**Band gaps for a set of crystals of space group Pm**

For 13 crystals of space group Pm we computed the band gaps at the HSE06 level in VASP 6.6.1. The results are given in the following table. The geometries come from an earlier relaxation with PBE. The mean atomic mass column is derived from the formula alone and is not part of the computed results.

```
crystal       band gap (eV)  mean atomic mass (u)
CsK3Ag2BiSb           1.367                   100
CdHg5S6               0.592                   109
AlIn3As2P2            1.036                    73
In8As3P5              0.828                    81
Cd5HgTe2SeS3          0.893                    99
Cu2H2SO               1.419                    30
Cd5HgTeSe2S3          0.916                    95
Ge3SnTe2Se2           0.664                    94
Y4Sc2AlInN8           1.621                    44
KScHfSnO6             4.111                    48
YAlGa3In3N8           1.673                    49
HfSiGe3SnN8           2.700                    47
MgZnO2                3.365                    30
```

The band gap is largest for KScHfSnO6 (4.111 eV) and smallest for CdHg5S6 (0.592 eV). There is a tendency for a higher mean atomic mass to come with a smaller band gap, with some exceptions. One exception is CsK3Ag2BiSb compared with In8As3P5: CsK3Ag2BiSb has the higher mean atomic mass of the two (100 u against 81 u), yet its band gap is larger (1.367 eV against 0.828 eV).